Density and volume per atom in crystals of space group P-4m2

We use VASP to calculate, with PBEsol, the density and volume per atom of 7 crystals of space group P-4m2. The table collects the results.

| crystal | density (g/cm³) | volume per atom (Å³) |
|---|---|---|
| Mn3Pt | 11.860 | 12.60 |
| ZrTaC2 | 8.274 | 14.86 |
| La2FeRuSi2 | 6.793 | 20.00 |
| Cd2SO | 5.629 | 20.13 |
| ScCuS2 | 3.527 | 20.32 |
| Ga2SbP | 5.043 | 24.05 |
| InBSb2 | 6.032 | 25.41 |

Where the volume per atom is larger, the density tends to be lower. The tendency fails for InBSb2 against ScCuS2: the volume per atom of InBSb2 is larger (25.41 Å³ versus 20.32 Å³), and still its density is higher (6.032 g/cm³ versus 3.527 g/cm³). Why is InBSb2 denser than ScCuS2 although its atoms take up more room? Density equals mean atomic mass over volume per atom, and the mean atomic mass of InBSb2 is 92 u, against 43 u for ScCuS2. That difference in mass more than makes up for the larger volume. The volume per atom ranges from 12.60 Å³ for Mn3Pt to 25.41 Å³ for InBSb2.